For 9 point defects in crystals that contain aluminium I computed the maximum atomic spin moment and maximum gap near the Fermi level with r2SCAN. The calculations were carried out in VASP, and the table summarizes the results.

```
crystal    crystal structure                                                defect  max. spin moment of an atom (μB)  max. gap near the Fermi level (eV)
Al4In2P5N                 Cm      P-on-Al antisite (site 3 of 4), cell of 24 atoms                               0.0                                 0.3
AlInAs2                  R3m  As vacancy (next to 3 Al and 1 In), cell of 27 atoms                               0.1                                 0.5
Al2GaInS6                 R3                            Hg-doped, cell of 30 atoms                               0.1                                 1.6
Al4As3P                P-43m                      H interstitial, cell of 33 atoms                               0.2                                 1.3
LaAlO3                  R-3c                                              12.5% Pb                               0.3                                 2.5
AlN              zinc blende                          Al vacancy, cell of 53 atoms                               0.5                                 2.1
Al2GaInO6                 R3            Al vacancy (site 2 of 2), cell of 39 atoms                               0.5                                 3.0
Al2O3                   R-3c                            Ni-doped, cell of 70 atoms                               2.0                                 4.2
MnAl2O4               spinel                            Bi-doped, cell of 56 atoms                               4.4                                 2.9
```

On the whole, the maximum atomic spin moment rises with the maximum gap near the Fermi level: where the maximum gap near the Fermi level is larger, the maximum atomic spin moment is mostly larger too. I find a departure from this tendency in Hg-doped Al2GaInS6 and the H interstitial in Al4As3P. The maximum gap near the Fermi level is 1.6 eV for Hg-doped Al2GaInS6 and 1.3 eV for the H interstitial in Al4As3P, so it is larger for Hg-doped Al2GaInS6, yet the maximum atomic spin moment of Hg-doped Al2GaInS6, 0.1 μB, is smaller than the 0.2 μB of the H interstitial in Al4As3P. At 4.4 μB, the maximum atomic spin moment of Bi-doped MnAl2O4 is the largest in the table. The smallest maximum atomic spin moment, 0.0 μB, belongs to the P-on-Al antisite in Al4In2P5N.